Logged here are 9 crystals that contain barium with their static permittivity, minimum direct gap and electronic permittivity, computed at the r2SCAN+D3(BJ) level using the unnamed plane-wave code.

| crystal | static relative permittivity | minimum direct gap (eV) | electronic relative permittivity |
|---|---|---|---|
| BaTiF6 (R-3m) | 10.1 | 5.2 | 2.5 |
| Ba2LaTaO6 (C2/m) | 36.2 | 4.3 | 4.3 |
| Ba2SnO4 (I4/mmm) | 16.8 | 3.9 | 4.0 |
| Ba2LaNbO6 (C2/m) | 44.4 | 3.7 | 4.5 |
| Ba2GeO4 (I4/mmm) | 28.4 | 3.7 | 4.1 |
| BaBiAsO6 (P312) | 11.4 | 2.3 | 3.8 |
| BaYSe2F (P4/mmm) | 26.0 | 2.2 | 5.1 |
| BaCu2O2 (I4_1/amd) | 14.4 | 1.6 | 5.6 |
| BaNaAgSnSe4 (C2) | 11.6 | 1.6 | 6.0 |

On the whole, crystals with a larger minimum direct gap have a lower electronic permittivity. The tendency is not without exceptions. Compare Ba2LaTaO6 and BaBiAsO6. Although Ba2LaTaO6 has the larger minimum direct gap (4.3 eV, with 2.3 eV for BaBiAsO6), its electronic permittivity is higher, at 4.3 against 3.8.